For 15 films with (100) faces, the work function and density of states near the Fermi level given below were obtained from PBE calculations performed with Quantum ESPRESSO.

```
crystal         crystal structure                    film  work function (eV)  DOS within 0.2 eV of the Fermi level (states/eV per atom)
SrLaBi(100)                I4/mmm                   7.3 Å                 2.8                                                      1.171
NbO2(100)                    C2/m                  18.5 Å                 2.9                                                      0.336
Hf4N3(100)                 I4/mmm                   9.1 Å                 2.9                                                      0.603
Zr4CoAu(100)                 I422                  10.0 Å                 3.1                                                      1.396
Ti2AlAs(100)                 Imm2                   6.9 Å                 3.4                                                      0.982
YMnAs2(100)                P4/nmm                   7.7 Å                 3.9                                                      0.576
In2Au(100)                 P4/nmm                   3.5 Å                 3.9                                                      0.409
TaWMo(100)                   Fmm2                   8.0 Å                 4.1                                                      1.018
ZrPtSi2(100)               Pmn2_1                  12.3 Å                 4.2                                                      0.342
BaCuRuAs2(100)              I-4m2                   4.1 Å                 4.2                                                      0.698
LiFeAs(100)                P4/nmm                   3.8 Å                 4.2                                                      0.595
MnFeNiPd(100)                Ama2                   6.5 Å                 4.5                                                      0.885
RhGe(100)                       –  9 Å, Ge at the surface                 4.6                                                      0.666
MoP2(100)                    C2/m                   3.7 Å                 4.6                                                      0.655
Au5Pt(100)                   C2/m                  21.2 Å                 5.2                                                      0.376
```

The density of states near the Fermi level ranges from 0.336 states/eV per atom for NbO2(100) to 1.396 states/eV per atom for Zr4CoAu(100). The density of states near the Fermi level and the work function appear to be unrelated in this table. Despite a similar density of states near the Fermi level, 0.336 states/eV per atom for NbO2(100) and 0.342 states/eV per atom for ZrPtSi2(100), the two crystals differ considerably in work function: 2.9 eV and 4.2 eV.